Crystals of space group P-6m2: Fermi velocity and volume per atom

Here we look at 12 crystals of space group P-6m2. Their Fermi velocity and volume per atom were calculated in Quantum ESPRESSO with PBE, and the table below shows the results.

```
crystal  mean Fermi velocity (×10⁵ m/s)  volume per atom (Å³)
AgAu2Pd                            7.96                 17.18
Zn2TeSe                            5.13                 21.88
CuRu3                              4.99                 13.51
HfNbN2                             4.51                 11.22
BaAlSi                             4.41                 27.87
MnZn3                              4.16                 13.91
Mn2CdSb                            3.22                 21.04
Co3Mo                              3.17                 12.19
AlCo3                              2.92                 11.59
Co2NiRu                            2.52                 11.78
ZrCrN2                             1.63                 10.26
HfCrN2                             1.55                 10.13
```

The Fermi velocity ranges from 1.55 ×10⁵ m/s for HfCrN2 up to 7.96 ×10⁵ m/s for AgAu2Pd. If you plot the volume per atom against the Fermi velocity, most points follow a rising trend, so a higher Fermi velocity usually means a larger volume per atom. Contrary to this tendency, AgAu2Pd has a higher Fermi velocity than BaAlSi (7.96 ×10⁵ m/s against 4.41 ×10⁵ m/s), while its volume per atom is smaller (17.18 Å³ against 27.87 Å³). In Fermi velocity, Mn2CdSb and Co3Mo hardly differ (3.22 ×10⁵ m/s against 3.17 ×10⁵ m/s). In volume per atom, however, they do: 21.04 Å³ for Mn2CdSb, 12.19 Å³ for Co3Mo. A mean Fermi velocity of 2.56 ×10⁵ m/s is found for the 3 crystals that contain nitrogen, against 4.28 ×10⁵ m/s for all the others.